### Computed volume per atom, formation energy and density for a set of crystals that contain vanadium

This table gives volume per atom, formation energy and density for 11 crystals that contain vanadium. The values are not measured. They were calculated with PBE, using VASP 6.6.1. The column with the mean atomic mass was not calculated. It is obtained from the formula of each crystal.

```
crystal            mean atomic mass (u)  volume per atom (Å³)  formation energy (eV/atom)  density (g/cm³)
TiTaV2O8 (Pm)                      38.2                10.876                       −2.66              5.8
NbV2MoO8 (Cmmm)                    34.9                10.873                       −2.32              5.3
V2CuO6 (C2/m)                      29.0                12.932                       −1.93              3.7
Zr3Hf2VN6 (P3m1)                   63.8                11.431                       −1.53              9.3
HfTi2V2N5 (R3m)                    44.6                 9.686                       −1.41              7.6
VAlCu4O6 (F222)                    35.7                10.008                       −1.24              5.9
V4AlS8 (F-43m)                     37.5                17.630                       −0.99              3.5
V5WN6 (C2/m)                       43.5                 8.979                       −0.95              8.1
V4Ga2PN (P-3m1)                    48.5                13.322                       −0.53              6.0
Ta2VSi6 (C222)                     64.6                14.107                       −0.46              7.6
VSi (zinc blende)                  39.5                21.138                        1.01              3.1
```

The highest density in the table belongs to Zr3Hf2VN6 (9.3 g/cm³), and the lowest to VSi (3.1 g/cm³). In general, the density is higher where the mean atomic mass is higher, although there are exceptions. The tendency does not hold for VSi and NbV2MoO8. For VSi, the mean atomic mass is 39.5 u and the density is 3.1 g/cm³. For NbV2MoO8, they are 34.9 u and 5.3 g/cm³. So VSi has the higher mean atomic mass but the lower density. VSi is less dense than NbV2MoO8 even though its atoms are heavier. The reason is that its atoms take up more room: the volume per atom is 21.138 Å³ for VSi and 10.873 Å³ for NbV2MoO8. Density is the mean atomic mass divided by the volume per atom, so the larger volume outweighs the heavier atoms. The tendency also fails for V4Ga2PN and V5WN6. V4Ga2PN has the higher mean atomic mass of the two (48.5 u and 43.5 u), yet the density of V4Ga2PN, 6.0 g/cm³, is lower than the 8.1 g/cm³ of V5WN6. A larger volume per atom accounts for the lower density of V4Ga2PN. Each atom of V4Ga2PN occupies 13.322 Å³, while each atom of V5WN6 occupies 8.979 Å³. Density is mean atomic mass over volume per atom, so V4Ga2PN ends up less dense than V5WN6 despite its heavier atoms. The 4 crystals that contain nitrogen have a mean density of 7.8 g/cm³. The mean for the other crystals is 5.0 g/cm³.

PBE usually gives volumes slightly larger than measured, and so densities slightly too low. Some of these crystals exist only on paper. Calculations like these do not show which of them can be made.